**Comparison of crystals that contain sulfur by transverse speed of sound, Poisson's ratio and longitudinal speed of sound**

We calculated the transverse speed of sound, Poisson's ratio and longitudinal speed of sound of 12 crystals that contain sulfur with PBEsol in VASP and list the results below.

\begin{tabular}{lrrrr}
\hline
crystal & structure & transverse speed of sound (km/s) & Poisson's ratio & longitudinal speed of sound (km/s) \\
\hline
Ta2S5 & Pmmn & 1.48 & 0.2905 & 2.725 \\
Ag2HgSiTe3S & Cm & 1.36 & 0.3446 & 2.786 \\
KHgS & C2/m & 1.39 & 0.3448 & 2.853 \\
Cd3HgTe3S & Pm & 1.47 & 0.3618 & 3.159 \\
TlCuSeS & Pmm2 & 1.71 & 0.3557 & 3.619 \\
SnPb2SeS2 & I4/mmm & 2.06 & 0.2734 & 3.697 \\
Cd4SeS3 & Amm2 & 1.83 & 0.3694 & 4.016 \\
CaPbS2 & P4/mmm & 2.53 & 0.2637 & 4.464 \\
Zn3CdSeS3 & P3m1 & 2.36 & 0.3323 & 4.702 \\
MgCdS2 & P-4m2 & 2.25 & 0.3647 & 4.865 \\
Hf4SiGe3S4 & I-42m & 3.23 & 0.2285 & 5.439 \\
ScMnS2 & P4/mmm & 3.34 & 0.2669 & 5.923 \\
\hline
\end{tabular}

Crystals with a higher transverse speed of sound tend to have a higher longitudinal speed of sound as well. Ta2S5 is an exception: its transverse speed of sound is higher than that of KHgS (1.48 km/s against 1.39 km/s), yet its longitudinal speed of sound is lower (2.725 km/s against 2.853 km/s). Another counterexample concerns CaPbS2 and MgCdS2. Although CaPbS2 has the higher transverse speed of sound of the two (2.53 km/s versus 2.25 km/s), its longitudinal speed of sound is lower (4.464 km/s versus 4.865 km/s). At the top of the transverse speed of sound scale stands ScMnS2 with 3.34 km/s, at the bottom Ag2HgSiTe3S with 1.36 km/s.